### Crystals of three elements compared by elastic constant C13, Debye temperature and mean nearest-neighbour distance

This table covers 13 crystals of three elements. Their elastic constant C13, Debye temperature and mean nearest-neighbour distance were calculated in MACE 0.3.16 at the MACE-MPA-0 level.

<table>
<tr><th>crystal</th><th>structure</th><th>C13 (GPa)</th><th>elastic Debye temperature (K)</th><th>mean nearest-neighbour distance (Å)</th></tr>
<tr><td>Th2AlAu3</td><td>P-6m2</td><td>75.75</td><td>191</td><td>2.91</td></tr>
<tr><td>SrLiSn</td><td>P6_3/mmc</td><td>6.03</td><td>230</td><td>3.13</td></tr>
<tr><td>TaIr2Mo</td><td>P4/mmm</td><td>220.58</td><td>370</td><td>2.76</td></tr>
<tr><td>TiAl2Ag</td><td>P4/mmm</td><td>93.53</td><td>470</td><td>2.79</td></tr>
<tr><td>CoNi6Pt</td><td>P4/mmm</td><td>176.56</td><td>447</td><td>2.50</td></tr>
<tr><td>VAl3O6</td><td>R3</td><td>125.17</td><td>821</td><td>1.89</td></tr>
<tr><td>HfVNi6</td><td>P-6m2</td><td>122.93</td><td>414</td><td>2.52</td></tr>
<tr><td>ScBS3</td><td>R-3c</td><td>50.23</td><td>426</td><td>1.98</td></tr>
<tr><td>Hf3Si3N8</td><td>R3</td><td>101.72</td><td>466</td><td>1.80</td></tr>
<tr><td>Mn4Bi3As</td><td>P-6m2</td><td>48.91</td><td>208</td><td>2.74</td></tr>
<tr><td>K5Sr2P3</td><td>Fmmm</td><td>11.04</td><td>243</td><td>3.27</td></tr>
<tr><td>Ta2WN3</td><td>P-62m</td><td>255.38</td><td>344</td><td>2.04</td></tr>
<tr><td>MnAl2B6</td><td>R-3m</td><td>141.15</td><td>805</td><td>1.90</td></tr>
</table>

The largest mean nearest-neighbour distance in the table belongs to K5Sr2P3 (3.27 Å), the smallest to Hf3Si3N8 (1.80 Å). Crystals with a higher Debye temperature tend to have a smaller mean nearest-neighbour distance. Despite a Debye temperature of 470 K, higher than the 344 K of Ta2WN3, TiAl2Ag has a mean nearest-neighbour distance of 2.79 Å, which is larger than the 2.04 Å of Ta2WN3. Compare TiAl2Ag and Hf3Si3N8. Their Debye temperatures are close, 470 K and 466 K, yet their mean nearest-neighbour distances are 2.79 Å and 1.80 Å.